Results for point defects in crystals that contain gallium: maximum gap near the Fermi level, distance to the site's neighbours and change in volume per atom

Below are the maximum gap near the Fermi level, distance to the site's neighbours and change in volume per atom of 15 point defects in crystals that contain gallium. None of these values is measured: each was calculated with PBEsol, using VASP.

```
crystal,crystal structure,defect,max. gap near the Fermi level (eV),mean distance to neighbours (Å),change in volume (%)
AlGa5P6,Cm,6.67% Si,1.36,2.28,-0.74
ScGaInN3,P3m1,8.33% O,1.49,2.26,0.70
GaAlP2,P3m1,"In-doped, cell of 36 atoms",1.35,2.51,1.32
Al5GaSb6,Cm,5.56% Te,0.82,2.76,0.66
AlGaInAs3,Pmm2,25% Zn,0.38,2.44,-0.52
Al2GaAsP2,Imm2,"Si-doped, cell of 30 atoms",1.24,2.33,-1.06
AlGa2InAs4,Pm,6.25% Se,0.22,2.61,1.07
AlGaAsP,Pmm2,25% Zn,0.86,2.38,-0.73
Ga2In2AsP3,Pm,12.5% Cd,0.53,2.54,1.09
AlGaO3,Cm,25% Pb,1.43,2.14,8.05
ScAl2GaO6,P-3m1,4.17% Cl,3.02,2.32,4.40
AlGa3Sb2As2,P-4m2,16.7% Zn,0.32,2.46,-0.65
Ga4SbAs2P,I-4,"Ge-doped, cell of 32 atoms",0.42,2.43,-1.42
AlGaIn2P4,P-4m2,"Cd-doped, cell of 32 atoms",1.10,2.52,1.11
Ga3SbAsP,Imm2,"Al-doped, cell of 30 atoms",0.32,2.51,0.23
```

At the top of the range for distance to the site's neighbours is Al5GaSb6 with 5.56% Te, with 2.76 Å. At the bottom is AlGaO3 with 25% Pb, with 2.14 Å. There is a general tendency for the distance to the site's neighbours to fall as the maximum gap near the Fermi level rises: a larger maximum gap near the Fermi level mostly goes with a smaller distance to the site's neighbours. The trend does not hold everywhere. Compare Al5GaSb6 with 5.56% Te and AlGa3Sb2As2 with 16.7% Zn, with a maximum gap near the Fermi level of 0.82 eV and 0.32 eV respectively. Although Al5GaSb6 with 5.56% Te has the larger maximum gap near the Fermi level, its distance to the site's neighbours of 2.76 Å is larger than the 2.46 Å found for AlGa3Sb2As2 with 16.7% Zn. Another pair that breaks the pattern is Cd-doped AlGaIn2P4 and AlGaInAs3 with 25% Zn. Although Cd-doped AlGaIn2P4 has the larger maximum gap near the Fermi level, at 1.10 eV compared with 0.38 eV, its distance to the site's neighbours of 2.52 Å is larger than that of AlGaInAs3 with 25% Zn, which is 2.44 Å. Of the crystals in the table, 4 contain antimony. Their mean distance to the site's neighbours is 2.54 Å, whereas that of the rest is 2.39 Å.